Survey of formation energies across crystals that contain tin

The formation energies tabulated here were calculated for 11 crystals that contain tin. The calculations used PBE+D3(BJ) and were run in VASP. Of the quantities tabulated, only the mean atomic mass is obtained from the formula rather than calculated.

```json
[
  {"crystal": "ZrSnSe3S (Pm)", "formation energy (eV/atom)": -0.8622, "mean atomic mass (u)": 79.82},
  {"crystal": "In2CdSnO4 (P-3m1)", "formation energy (eV/atom)": -0.9882, "mean atomic mass (u)": 65.59},
  {"crystal": "HfGeSn3Se5S5 (P3m1)", "formation energy (eV/atom)": -0.5875, "mean atomic mass (u)": 77.49},
  {"crystal": "Ti3SnSe8 (P-3m1)", "formation energy (eV/atom)": -0.8713, "mean atomic mass (u)": 74.51},
  {"crystal": "MgZnSnO4 (Pmc2_1)", "formation energy (eV/atom)": -1.9402, "mean atomic mass (u)": 38.91},
  {"crystal": "Mo2Sn2SeS7 (Pm)", "formation energy (eV/atom)": -0.4309, "mean atomic mass (u)": 61.06},
  {"crystal": "ZrNb2SnS8 (P3m1)", "formation energy (eV/atom)": -1.0700, "mean atomic mass (u)": 54.35},
  {"crystal": "MgSn3O4 (I4mm)", "formation energy (eV/atom)": -1.5922, "mean atomic mass (u)": 55.55},
  {"crystal": "HfSnTe4 (P2/m)", "formation energy (eV/atom)": -0.4309, "mean atomic mass (u)": 134.60},
  {"crystal": "HfNbSn2Se8 (Cm)", "formation energy (eV/atom)": -0.6635, "mean atomic mass (u)": 95.05},
  {"crystal": "TiSnTe2S2 (P3m1)", "formation energy (eV/atom)": -0.6219, "mean atomic mass (u)": 80.98}
]
```

Taken as a whole, the table suggests that a higher formation energy usually accompanies a higher mean atomic mass. ZrSnSe3S and Mo2Sn2SeS7 illustrate an exception: the mean atomic mass of ZrSnSe3S (79.82 u) is higher than that of Mo2Sn2SeS7 (61.06 u), but the formation energy of ZrSnSe3S (−0.8622 eV/atom) is lower than that of Mo2Sn2SeS7 (−0.4309 eV/atom). Averaged over the 3 crystals that contain oxygen, the formation energy is −1.5069 eV/atom. For the remaining crystals the average is −0.6923 eV/atom.